# Calculated maximum shift of a host atom and outward shift of the neighbours of point defects in crystals that contain indium

The data set covers 8 point defects in crystals that contain indium. For each of them the table gives the maximum shift of a host atom and outward shift of the neighbours, calculated with PET-OMat-S in UPET 0.3.1.

```
crystal      crystal structure                                                defect  max. shift of a host atom (Å)  mean outward shift of neighbours (Å)
Ga3In3Sb4P2               C222             P vacancy (site 2 of 2), cell of 23 atoms                           0.77                                 0.157
AlGaIn2N4                   Cm             N vacancy (site 6 of 8), cell of 31 atoms                           0.38                                 0.065
Al2GaInP4                  R3m            Al vacancy (site 2 of 2), cell of 31 atoms                           0.18                                −0.019
InP                zinc blende                           P vacancy, cell of 31 atoms                           0.14                                −0.136
AlIn4As5                    Cm            As vacancy (site 3 of 5), cell of 29 atoms                           0.49                                −0.204
Al3InAs3P                   Pm            Al vacancy (site 2 of 3), cell of 31 atoms                           0.95                                −0.335
Al2In5P5N2                Imm2            Al vacancy (next to 4 P), cell of 27 atoms                           1.59                                −0.443
GaIn2SbAs2                P3m1  Sb vacancy (next to 3 Ga and 1 In), cell of 35 atoms                           3.03                                −0.733
```

- Of all the crystals here, the Sb vacancy in GaIn2SbAs2 has the largest maximum shift of a host atom (3.03 Å) and the P vacancy in InP the smallest maximum shift of a host atom (0.14 Å).
- On the whole, a larger outward shift of the neighbours goes with a smaller maximum shift of a host atom in this table.
- Compare the P vacancy in Ga3In3Sb4P2 with the P vacancy in InP. With 0.157 Å against −0.136 Å, the P vacancy in Ga3In3Sb4P2 has a larger outward shift of the neighbours, yet its maximum shift of a host atom of 0.77 Å is larger than the 0.14 Å of the P vacancy in InP.
- For the 3 crystals that contain arsenic, the maximum shift of a host atom averages 1.49 Å, against 0.61 Å for the remaining ones.